### Table of band gap and effective electron mass for crystals of three elements

The following band gap and effective electron mass of 7 crystals of three elements were calculated with FLEUR at the revPBE level. The geometries were relaxed with PBE prior to these calculations. Values of mean atomic mass come from the chemical formula rather than from the calculations.

| crystal | band gap (eV) | mean atomic mass (u) | electron mass (mₑ) |
|---|---|---|---|
| NaAu3Se2 (P-3m1) | 0.929 | 128.64 | 0.24 |
| CsPbBr3 (cubic perovskite) | 1.867 | 115.96 | 0.23 |
| YGaP2 (P-4m2) | 0.352 | 55.14 | 0.40 |
| HfGeO4 (P-4m2) | 1.035 | 52.52 | 0.25 |
| Na8SeS3 (Pm-3m) | 2.490 | 29.92 | 0.29 |
| InB3N4 (P-43m) | 3.432 | 25.41 | 0.86 |
| TiSiC2 (P3m1) | 1.156 | 24.99 | 0.95 |

A higher mean atomic mass generally goes with a smaller effective electron mass across these crystals. Compare NaAu3Se2 with CsPbBr3: the mean atomic mass is 128.64 u against 115.96 u, while the effective electron mass is 0.24 mₑ against 0.23 mₑ, so the effective electron mass of NaAu3Se2 is larger despite its higher mean atomic mass.